**Crystals that contain oxygen compared by mean nearest-neighbour distance, band gap, formation energy and density**

What follows is a table of 11 crystals that contain oxygen, each given with its mean nearest-neighbour distance, band gap, formation energy and density. None of these figures was measured: they come from calculations with revTPSS, carried out in VASP.

```
crystal	mean nearest-neighbour distance (Å)	band gap (eV)	formation energy (eV/atom)	density (g/cm³)
K3NbO8 (I-42m)	1.8619	2.80	-1.36	3.0
Ca2MgP2O8 (R-3m)	1.6965	4.96	-2.73	3.4
LiNbO3 (R-3)	1.9535	3.82	-2.40	4.3
SrO (rock salt)	2.5904	3.27	-2.77	4.9
K2TaBiO6 (P4/mmm)	2.1935	0.00	-1.84	6.7
HfSiO4 (I4_1/amd)	1.7149	5.47	-3.23	6.9
LiBiO3 (R-3)	2.1074	1.28	-1.24	6.9
ThGeO4 (I4_1/amd)	1.8679	4.12	-2.82	7.1
Ba2ZrPbO6 (Fm-3m)	2.2818	2.28	-2.56	7.2
HfGeO4 (P-42_1m)	1.9508	2.48	-2.52	7.9
Yb4S3O (Pm-3m)	2.7247	2.07	-2.42	8.3
```

Among these crystals, HfSiO4 has the largest band gap, at 5.47 eV, and K2TaBiO6 the smallest, at 0.00 eV. Crystals with a larger band gap tend, on the whole, to have a lower formation energy.

The trend fails for K3NbO8 against Yb4S3O: K3NbO8 leads in band gap (2.80 eV against 2.07 eV), but its formation energy is higher (-1.36 eV/atom against -2.42 eV/atom). One more counterexample is found in LiNbO3 and Ba2ZrPbO6. Even though LiNbO3 has the larger band gap of the two (3.82 eV versus 2.28 eV), the formation energy of LiNbO3 is higher, at -2.40 eV/atom compared with -2.56 eV/atom.